### Calculated lattice parameter c and volume per atom of crystals of space group Immm that contain oxygen

Below are the lattice parameter c and volume per atom for 8 crystals of space group Immm that contain oxygen. I obtained every value from PBE calculations run in ABINIT.

```
crystal,c (Å),volume per atom (Å³)
Si3SnO8,6.328,9.2
HfGeSn2O8,6.763,12.0
Si2GeSnO8,6.373,9.5
GeSn3O8,6.717,11.8
SiSn3O8,6.661,11.4
Na2NiO2,9.548,12.6
TaBi2SbO8,7.398,14.7
Mg2ZnO3,9.071,9.8
```

I see a general tendency for a larger lattice parameter c to go with a larger volume per atom. I note an exception in Mg2ZnO3 compared with HfGeSn2O8: its lattice parameter c is larger (9.071 Å versus 6.763 Å), while its volume per atom is smaller (9.8 Å³ versus 12.0 Å³).